Calculated density of states near the Fermi level and density of crystals of three elements

The following values of density of states near the Fermi level and density were computed for 8 crystals of three elements. All calculations were performed with r2SCAN-L in VASP 6.6.1.

| crystal | DOS within 0.2 eV of the Fermi level (states/eV per atom) | density (g/cm³) |
|---|---|---|
| SrLiO2 (P4/mmm) | 0.9 | 4.0 |
| Sc3GaO (Pm-3m) | 0.6 | 4.5 |
| Ti2AlW (P4/mmm) | 0.6 | 7.9 |
| AlWMo2 (P4_2/mmc) | 0.5 | 10.9 |
| TaAlN (P4/nmm) | 0.4 | 9.3 |
| Ti2TaGe6 (C222) | 0.3 | 8.2 |
| NiPtSi2 (Pmc2_1) | 0.2 | 9.4 |
| Hf3C2N (I4/mmm) | 0.2 | 13.0 |

The density and the density of states near the Fermi level are seen to move in opposite directions in most cases, so that crystals with a higher density tend to show a lower density of states near the Fermi level. An exception to this is found in AlWMo2 and Ti2TaGe6. The density of AlWMo2 is higher (10.9 g/cm³ against 8.2 g/cm³), yet its density of states near the Fermi level is higher, at 0.5 states/eV per atom compared with 0.3 states/eV per atom.